I ran r2SCAN calculations in VASP for 8 crystals that contain tungsten, and the table gives the formation energy and mean nearest-neighbour distance that came out of them.

| crystal | formation energy (eV/atom) | mean nearest-neighbour distance (Å) |
|---|---|---|
| ReWMoO9 (P3m1) | -1.995 | 1.8753 |
| Sr2MgWO6 (P4/mcc) | -2.943 | 2.0688 |
| WMo3N4 (Fdd2) | -0.463 | 2.1542 |
| HfTi2W3N6 (P3m1) | -0.963 | 2.1737 |
| TiAlWC (P6_3mc) | -0.527 | 2.2736 |
| WMoSi2Ge2 (P4mm) | -0.160 | 2.6189 |
| HfW2Si3Ge3 (I4mm) | -0.133 | 2.6569 |
| AlW (P3m1) | 0.143 | 2.7631 |

Of all the crystals here, AlW has the highest formation energy (0.143 eV/atom), while Sr2MgWO6 has the lowest (-2.943 eV/atom). A higher formation energy usually goes with a larger mean nearest-neighbour distance here. Compare ReWMoO9 with Sr2MgWO6. Although ReWMoO9 has the higher formation energy, -1.995 eV/atom against -2.943 eV/atom, its mean nearest-neighbour distance of 1.8753 Å is smaller than that of Sr2MgWO6, 2.0688 Å.